# Point defects in crystals that contain selenium: substitution energy, maximum gap near the Fermi level and distance to the site's neighbours

For 7 point defects in crystals that contain selenium we now have substitution energy, maximum gap near the Fermi level and distance to the site's neighbours, calculated at the PBEsol level in VASP 6.6.1. They are all in the table.

```json
[
  {"crystal": "Ag3AsSe4", "crystal structure": "I-42m", "defect": "Hg-doped, cell of 32 atoms", "substitution energy (eV)": -0.12, "max. gap near the Fermi level (eV)": 0.47, "mean distance to neighbours (Å)": 2.6620},
  {"crystal": "LaCuSeO", "crystal structure": "P4/nmm", "defect": "Ti-doped, cell of 32 atoms", "substitution energy (eV)": 2.70, "max. gap near the Fermi level (eV)": 0.46, "mean distance to neighbours (Å)": 1.9498},
  {"crystal": "Zn5HgSe3S3", "crystal structure": "P3m1", "defect": "Cu-doped, cell of 36 atoms", "substitution energy (eV)": 1.44, "max. gap near the Fermi level (eV)": 0.52, "mean distance to neighbours (Å)": 2.3702},
  {"crystal": "Zn2SeS", "crystal structure": "P-4m2", "defect": "P-doped, −0.8% biaxial strain in the (001) plane, cell of 32 atoms", "substitution energy (eV)": 1.89, "max. gap near the Fermi level (eV)": 1.49, "mean distance to neighbours (Å)": 2.2867},
  {"crystal": "Mg2Zn2Se3S", "crystal structure": "P3m1", "defect": "N-doped, cell of 32 atoms", "substitution energy (eV)": 3.03, "max. gap near the Fermi level (eV)": 1.79, "mean distance to neighbours (Å)": 2.0111},
  {"crystal": "Cd2SeS", "crystal structure": "Cm", "defect": "As-doped, cell of 24 atoms", "substitution energy (eV)": 2.16, "max. gap near the Fermi level (eV)": 0.42, "mean distance to neighbours (Å)": 2.5824},
  {"crystal": "ZnCd2Te2Se", "crystal structure": "P3m1", "defect": "As-doped, cell of 24 atoms", "substitution energy (eV)": 1.72, "max. gap near the Fermi level (eV)": 0.51, "mean distance to neighbours (Å)": 2.5675}
]
```

On the whole, crystals with a higher substitution energy have a smaller distance to the site's neighbours, though not every pair follows this. As-doped Cd2SeS and Cu-doped Zn5HgSe3S3 don't fit this. The substitution energy of As-doped Cd2SeS is higher (2.16 eV vs. 1.44 eV), but its distance to the site's neighbours of 2.5824 Å is larger than the 2.3702 Å of Cu-doped Zn5HgSe3S3. The distance to the site's neighbours runs from 1.9498 Å for Ti-doped LaCuSeO up to 2.6620 Å for Hg-doped Ag3AsSe4.

Defect energies are for neutral defects, with atoms exchanged with the pure elements.